## Calculated surface energy and mean nearest-neighbour distance for films with (100) faces

The table lists the surface energy and mean nearest-neighbour distance of 9 films with (100) faces, calculated with rigid-ion Morse in LAMMPS.

```json
[
  {"crystal": "BaSrTiO4(100)", "crystal structure": "I4mm", "film": "7.9 Å", "surface energy (J/m²)": 1.07, "mean nearest-neighbour distance (Å)": 2.1458},
  {"crystal": "Mg3ZnO4(100)", "crystal structure": "I4/mmm", "film": "8.5 Å", "surface energy (J/m²)": 1.08, "mean nearest-neighbour distance (Å)": 2.0948},
  {"crystal": "Mg3Zn2O5(100)", "crystal structure": "C2/m", "film": "8.6 Å", "surface energy (J/m²)": 2.78, "mean nearest-neighbour distance (Å)": 1.9778},
  {"crystal": "ZrTiO4(100)", "crystal structure": "P-42_1m", "film": "9.5 Å", "surface energy (J/m²)": 2.12, "mean nearest-neighbour distance (Å)": 1.9202},
  {"crystal": "MgZnO2(100)", "crystal structure": "Cmmm", "film": "11.8 Å", "surface energy (J/m²)": 2.90, "mean nearest-neighbour distance (Å)": 1.9147},
  {"crystal": "TiO2(100)", "crystal structure": "P4_2/mnm", "film": "4.6 Å", "surface energy (J/m²)": 1.81, "mean nearest-neighbour distance (Å)": 1.8290},
  {"crystal": "ScAlO3(100)", "crystal structure": "C2/m", "film": "12.5 Å", "surface energy (J/m²)": 1.00, "mean nearest-neighbour distance (Å)": 1.8086},
  {"crystal": "GeO2(100)", "crystal structure": "Pbcn", "film": "6.5 Å", "surface energy (J/m²)": 2.79, "mean nearest-neighbour distance (Å)": 1.7870},
  {"crystal": "MgSiO3(100)", "crystal structure": "C2/m", "film": "18.5 Å", "surface energy (J/m²)": 0.89, "mean nearest-neighbour distance (Å)": 1.6956}
]
```

The mean nearest-neighbour distance and the surface energy show no clear relation in this table.